Minimum direct gap and ionisation energy for films that contain aluminium

We calculated minimum direct gap and ionisation energy for 14 films that contain aluminium. The method was PBEsol. The program was VASP 6.6.1. The results are listed below.

```
crystal             crystal structure    film  minimum direct gap (eV)  ionisation energy (eV)
YScAlN3(11-20)                   P3m1   9.5 Å                      1.3                    3.21
Sc3AlN4(010)                     C2/m   4.6 Å                      0.4                    3.63
Sc4AlN5(100)                     I4/m  10.4 Å                      0.7                    3.71
AlTlAsP(11-20)                   P3m1  12.3 Å                      0.6                    4.84
Al2Ga2InP5(100)                 I-4m2   5.9 Å                      0.5                    5.27
AlInAs2(11-20)                   P3m1   6.2 Å                      1.2                    5.32
Al3Ga2As3P2(11-20)                R3m   5.9 Å                      0.3                    5.36
Al2GaAsP2(010)                   Imm2   7.8 Å                      1.6                    5.44
Al3As2P(100)                    I-4m2   7.9 Å                      1.5                    5.47
AlGa2AsP2(010)                   Imm2   3.9 Å                      1.8                    5.49
Al3InN4(010)                       Cm   8.0 Å                      1.6                    5.49
Al2GaInN4(010)                     Cm   6.4 Å                      1.6                    5.67
Al3GaP4(010)                       Cm   7.7 Å                      1.8                    5.80
ZnAlPS(11-20)                     R3m  13.4 Å                      2.0                    5.83
```

The minimum direct gap ranges from 0.3 eV for Al3Ga2As3P2(11-20) to 2.0 eV for ZnAlPS(11-20). A higher ionisation energy tends to go with a larger minimum direct gap. Compare Al3Ga2As3P2(11-20) with YScAlN3(11-20). The ionisation energy of Al3Ga2As3P2(11-20), 5.36 eV, is higher than the 3.21 eV of YScAlN3(11-20). The minimum direct gap of Al3Ga2As3P2(11-20), 0.3 eV, is smaller than the 1.3 eV of YScAlN3(11-20). This goes against the tendency. For the 3 crystals that contain scandium, the minimum direct gap averages 0.8 eV. For all others it averages 1.3 eV. AlInAs2(11-20) and Al3Ga2As3P2(11-20) share almost the same ionisation energy: 5.32 eV against 5.36 eV. Their minimum direct gap differs clearly: 1.2 eV against 0.3 eV.